This table gives computed product of resistivity and mean free path, formation energy and basal-plane Drude plasma energy for 6 crystals of three elements. The calculations used PBE as implemented in VASP 6.6.1.

```
crystal	resistivity × mean free path (×10⁻¹⁶ Ω m²)	formation energy (eV/atom)	basal-plane Drude plasma energy (eV)
NiRu2Mo (P-6m2)	5.9	0.117	6.07
CoNiB2 (P4/mmm)	7.5	0.008	6.51
TaNb2Ru3 (P4/mmm)	7.9	-0.243	5.41
FeCoPd2 (I-4m2)	8.5	0.012	5.57
AlCo2Ir (P4/mmm)	8.6	-0.213	5.15
Ti2AlRh (P4/mmm)	9.0	-0.522	4.53
```

The formation energy reaches its maximum of 0.117 eV/atom for NiRu2Mo. Its minimum, −0.522 eV/atom, belongs to Ti2AlRh. Crystals with a higher basal-plane Drude plasma energy tend to have a higher formation energy. The trend is not strict. Compare CoNiB2 with NiRu2Mo. The basal-plane Drude plasma energy is higher for CoNiB2 (6.51 eV against 6.07 eV). The formation energy is lower for CoNiB2 (0.008 eV/atom against 0.117 eV/atom).